Values of maximum gap near the Fermi level and maximum atomic spin moment in point defects in crystals that contain oxygen

For 11 point defects in crystals that contain oxygen, the maximum gap near the Fermi level and maximum atomic spin moment were calculated with PBEsol in GPAW and are given below.

| crystal | crystal structure | defect | max. gap near the Fermi level (eV) | max. spin moment of an atom (μB) |
|---|---|---|---|---|
| LaTaO4 | Cmc2_1 | Hf-doped, cell of 24 atoms | 3.532 | 0.07 |
| BaSrTi2O6 | R3m | Fe-doped, cell of 30 atoms | 0.701 | 1.67 |
| K2NiO2 | I4/mmm | Ba-doped, −1% biaxial strain in the (001) plane, cell of 25 atoms | 0.563 | 1.20 |
| LaCuO2 | R-3m | La vacancy, cell of 31 atoms | 2.408 | 0.21 |
| LaYNb2O8 | C2 | Nb vacancy (site 2 of 2), cell of 23 atoms | 2.607 | 0.27 |
| Mn3Zn2O8 | P6_3mc | Zn interstitial, cell of 27 atoms | 0.281 | 2.44 |
| NaRhO2 | R-3m | Na vacancy, −3% biaxial strain in the (0001) plane, cell of 27 atoms | 1.272 | 0.10 |
| Zr3HfO8 | Amm2 | 6.25% N | 2.775 | 0.22 |
| CdSi2SnO7 | C2 | In-doped, cell of 33 atoms | 2.380 | 0.10 |
| InCuO2 | P6_3/mmc | In vacancy, cell of 31 atoms | 0.246 | 0.23 |
| NaMnO2 | P-1 | Mn vacancy, cell of 31 atoms | 0.475 | 3.38 |

Where the maximum gap near the Fermi level is larger, the maximum atomic spin moment is usually smaller. The trend does not hold for Fe-doped BaSrTi2O6 compared with the In vacancy in InCuO2. With a maximum gap near the Fermi level of 0.701 eV against 0.246 eV, Fe-doped BaSrTi2O6 still has the larger maximum atomic spin moment, 1.67 μB against 0.23 μB. The Nb vacancy in LaYNb2O8 and the Na vacancy in NaRhO2 also depart from the trend. The maximum gap near the Fermi level of the Nb vacancy in LaYNb2O8 is larger, 2.607 eV compared with 1.272 eV, but its maximum atomic spin moment of 0.27 μB is larger than the 0.10 μB of the Na vacancy in NaRhO2. The 3 crystals that contain lanthanum have a mean maximum gap near the Fermi level of 2.849 eV. For the others, the mean is 1.087 eV. Hf-doped LaTaO4 has the largest maximum gap near the Fermi level in the table (3.532 eV), and the In vacancy in InCuO2 has the smallest maximum gap near the Fermi level (0.246 eV).